Listed below are the calculated band gaps of 12 crystals of space group I-4. The calculations were done with LDA in GPAW. We did not relax the structures again. They had already been relaxed with PBEsol. Unlike the other columns, the mean atomic mass does not come from the calculations but simply from the formula.

| crystal | mean atomic mass (u) | band gap (eV) |
|---|---|---|
| Si5GeN8 | 23.2 | 3.500 |
| LiSiBS4 | 24.9 | 3.299 |
| SiGeO4 | 27.5 | 4.676 |
| BaSrHfTiO6 | 54.7 | 2.522 |
| ZnCdSiTe4 | 102.3 | 1.377 |
| NaLi3H8N4 | 6.7 | 2.517 |
| BaCaMo2O8 | 41.4 | 3.544 |
| LiSiBSe4 | 51.7 | 2.651 |
| Ga4InN5 | 46.4 | 1.328 |
| LiSiBO4 | 15.7 | 6.447 |
| GaInHgTe4 | 127.9 | 0.547 |
| MgZnCd2Te4 | 103.1 | 1.049 |

In most cases, a larger band gap goes together with a lower mean atomic mass. BaCaMo2O8 is an exception to this trend: its band gap is larger than that of NaLi3H8N4 (3.544 eV against 2.517 eV), yet its mean atomic mass is higher (41.4 u against 6.7 u). The series LiSiBO4 6.447 eV, LiSiBS4 3.299 eV, LiSiBSe4 2.651 eV differs in a single element, taken from successive rows of one group, and the band gap drops steadily along it.